The table lists the density and mean nearest-neighbour distance of 14 crystals that contain antimony, calculated with PBEsol in VASP. The mean atomic mass was derived from the formula rather than computed.

| crystal | structure | mean atomic mass (u) | density (g/cm³) | mean nearest-neighbour distance (Å) |
|---|---|---|---|---|
| Mo6SbS8 | R-3 | 63.60 | 6.0 | 2.4089 |
| NbSbF | R3m | 77.89 | 6.5 | 2.4666 |
| PbSb | P6/mmm | 164.48 | 9.3 | 3.1664 |
| K3Ca2SbO6 | Fddd | 34.60 | 3.9 | 2.2436 |
| ZnSnSbAs | P-4 | 95.19 | 5.6 | 2.5673 |
| HfIrSb | half-Heusler | 164.16 | 13.3 | 2.7117 |
| CaZnCdSb2 | P3m1 | 92.28 | 5.8 | 2.8567 |
| YMn2Sb2 | P-3m1 | 88.46 | 6.4 | 2.6869 |
| Al2GaSb3 | Cm | 81.49 | 4.7 | 2.6573 |
| Nb2FeRuSb2 | P-4m2 | 97.71 | 9.0 | 2.5814 |
| AlIn2SbAs2 | I-4m2 | 88.04 | 5.2 | 2.5984 |
| Al2GaSbAs2N2 | P3m1 | 52.91 | 4.7 | 2.1144 |
| B7Sb3P4 | R3m | 40.35 | 4.7 | 2.0217 |
| AlB6Sb3N4 | Cm | 36.65 | 5.0 | 1.8148 |

A higher density tended to go with a higher mean atomic mass. One exception was NbSbF: its density was higher than that of ZnSnSbAs (6.5 g/cm³ against 5.6 g/cm³), yet its mean atomic mass was lower (77.89 u against 95.19 u). The atoms of ZnSnSbAs were heavier, yet it was less dense than NbSbF. The reason was the volume per atom, 28.0 Å³ for ZnSnSbAs and 19.9 Å³ for NbSbF. Of all entries, the density was highest for HfIrSb (13.3 g/cm³) and lowest for K3Ca2SbO6 (3.9 g/cm³).